For 8 crystals of four elements, the densities were calculated with PBEsol, using the unnamed plane-wave code. The results are given in the table below. Unlike the other columns, the mean atomic mass is not calculated but taken from the formula.

| crystal | structure | mean atomic mass (u) | density (g/cm³) |
|---|---|---|---|
| ZrHf2TaN4 | Cmmm | 85.65 | 12.67 |
| AlGaAu2O4 | R-3m | 69.33 | 10.00 |
| Ni4PtRuSi6 | I-42m | 58.29 | 7.25 |
| Zr2Si4Ge5C | P3m1 | 55.83 | 4.80 |
| NbMo2CN2 | I4mm | 54.14 | 8.49 |
| ZnSiAsP | I2_12_12_1 | 49.84 | 4.15 |
| BaSrTi2O6 | Pmm2 | 41.67 | 5.67 |
| SiGeSn2O8 | P2/m | 38.84 | 6.23 |

The highest density in the table belongs to ZrHf2TaN4, at 12.67 g/cm³, and the lowest to ZnSiAsP, at 4.15 g/cm³. In most cases, the crystals with a higher density are also those with a higher mean atomic mass.

The tendency does not hold for every pair. For SiGeSn2O8, the density is higher than for Zr2Si4Ge5C (6.23 g/cm³ and 4.80 g/cm³), but the mean atomic mass is lower (38.84 u and 55.83 u). That Zr2Si4Ge5C is less dense than SiGeSn2O8 while having heavier atoms is explained by the space they take up: the volume per atom is 19.32 Å³ for Zr2Si4Ge5C and 10.35 Å³ for SiGeSn2O8.